Calculated electron–phonon coupling constant, phonon-limited resistivity at 300 K and product of resistivity and mean free path of crystals that contain vanadium

The following table gives the electron–phonon coupling constant, phonon-limited resistivity at 300 K and product of resistivity and mean free path of 8 crystals that contain vanadium. Every value in it was calculated with r2SCAN in the unnamed plane-wave code.

```
crystal           electron–phonon coupling λ  resistivity from phonons at 300 K (μΩ cm)  resistivity × mean free path (×10⁻¹⁶ Ω m²)
V2AlC (R3m)                            0.406                                      19.34                                       10.99
V3Mo2 (R-3m)                           0.405                                      13.77                                        8.11
VRe (CsCl type)                        0.334                                      10.58                                       10.40
VB2 (P6/mmm)                           0.319                                       8.15                                        7.23
V3CN2 (Amm2)                           0.309                                      26.27                                       18.10
VP (NiAs type)                         0.276                                      29.33                                       15.39
ZrTaV2Ge2 (P4mm)                       0.272                                      26.72                                       19.07
V2C (CdI2 type)                        0.168                                      22.80                                       22.12
```

If I compare two crystals from the table, the one with the larger electron–phonon coupling constant more often than not has the smaller product of resistivity and mean free path. Not every pair fits. For V2AlC and VB2 the electron–phonon coupling constant is 0.406 and 0.319, the product of resistivity and mean free path 10.99 ×10⁻¹⁶ Ω m² and 7.23 ×10⁻¹⁶ Ω m², so V2AlC has the larger product of resistivity and mean free path in spite of its larger electron–phonon coupling constant. Of the crystals in the table, V2AlC has the largest electron–phonon coupling constant (0.406) and V2C the smallest (0.168).